14 crystals of space group I-4m2 that contain phosphorus are listed below with their elastic constant C44 and elastic constant C13. All values were calculated with PET-OMAD-S in UPET 0.3.1.

| crystal | C44 (GPa) | C13 (GPa) |
|---|---|---|
| AlIn2Bi2P | 26.2 | 36.1 |
| In3SbP2 | 31.4 | 44.8 |
| AlIn2As2P | 38.7 | 48.8 |
| In3AsP2 | 39.2 | 48.9 |
| AlIn2AsP2 | 39.9 | 52.7 |
| GaIn2AsP2 | 40.1 | 50.7 |
| Al2InAs2P | 41.1 | 53.0 |
| Ga3BiP2 | 41.3 | 47.0 |
| Al5SbAs2P2 | 46.0 | 53.8 |
| AlGa2In2P5 | 47.5 | 56.7 |
| Al3AsP2 | 52.5 | 59.9 |
| Ga3AsP2 | 56.1 | 54.2 |
| InB2P3 | 75.1 | 86.2 |
| AlB2SbP2 | 81.0 | 74.8 |

A higher elastic constant C44 mostly goes with a higher elastic constant C13 in this table. One case against the trend: for Ga3BiP2 the elastic constant C44 is 41.3 GPa and the elastic constant C13 is 47.0 GPa, for AlIn2AsP2 the elastic constant C44 is 39.9 GPa and the elastic constant C13 is 52.7 GPa. The higher elastic constant C44 here comes with the lower elastic constant C13. Down the group, in the series Al3AsP2 59.9 GPa, Ga3AsP2 54.2 GPa, In3AsP2 48.9 GPa, the elastic constant C13 decreases step by step.